The table below lists the formation energy and density of states near the Fermi level of 9 crystals of space group F222, calculated with PBE in SIESTA 5.4.2. It should be kept in mind that the mean atomic mass follows from the formula and is therefore not an outcome of the calculations.

```
crystal    formation energy (eV/atom)  mean atomic mass (u)  DOS within 0.2 eV of the Fermi level (states/eV per atom)
TiVSi4                         -0.516                    35                                                       0.34
TiNbAl4                        -0.162                    41                                                       1.03
ZrTiSi4                        -0.539                    42                                                       0.36
TiAl4Mo                        -0.169                    42                                                       0.93
TiSiGe                         -0.452                    50                                                       0.38
TiVSi2Ge2                      -0.352                    50                                                       0.36
TiAl4W                         -0.108                    57                                                       0.86
HfTaSi4                        -0.496                    79                                                       0.23
HfSiGe                         -0.448                    93                                                       0.33
```

Of the crystals in the table, TiAl4W has the highest formation energy (-0.108 eV/atom) and ZrTiSi4 the lowest (-0.539 eV/atom). Crystals with a higher formation energy tend to have a higher density of states near the Fermi level as well, although the relation is not strict. HfSiGe departs from this tendency: its formation energy is higher than that of ZrTiSi4 (-0.448 eV/atom against -0.539 eV/atom), yet its density of states near the Fermi level is lower (0.33 states/eV per atom against 0.36 states/eV per atom). A mean formation energy of -0.467 eV/atom is found for the 6 crystals that contain silicon, compared with -0.146 eV/atom for the rest of the table.